**Calculation record: band gaps of crystals of space group P3m1 that contain phosphorus**

For 9 crystals of space group P3m1 that contain phosphorus, the band gaps were calculated with r2SCAN, using GPAW 26.7.0, and are listed below. Before these calculations, all structures had been relaxed with PBEsol. The column of mean atomic mass is derived from the formula alone.

```
crystal,mean atomic mass (u),band gap (eV)
Al6AsP5,33,1.611
B2SbP,44,0.459
Al3As2P,44,1.730
AlGa3As2P2,56,1.354
AlInAsP,62,1.728
AlGa3Sb2P2,68,0.000
In6AsP5,77,0.778
Cd2PI,96,0.453
In6Sb4AsP,107,0.000
```

A similar band gap does not imply a similar mean atomic mass: B2SbP has 0.459 eV and 44 u, Cd2PI has 0.453 eV and 96 u. Crystals with a larger band gap tend to have a lower mean atomic mass.

AlInAsP and B2SbP depart from this tendency. The band gap of AlInAsP is larger (1.728 eV against 0.459 eV), but its mean atomic mass is higher (62 u against 44 u). The 3 crystals that contain antimony have a mean band gap of 0.153 eV, the others a mean of 1.276 eV.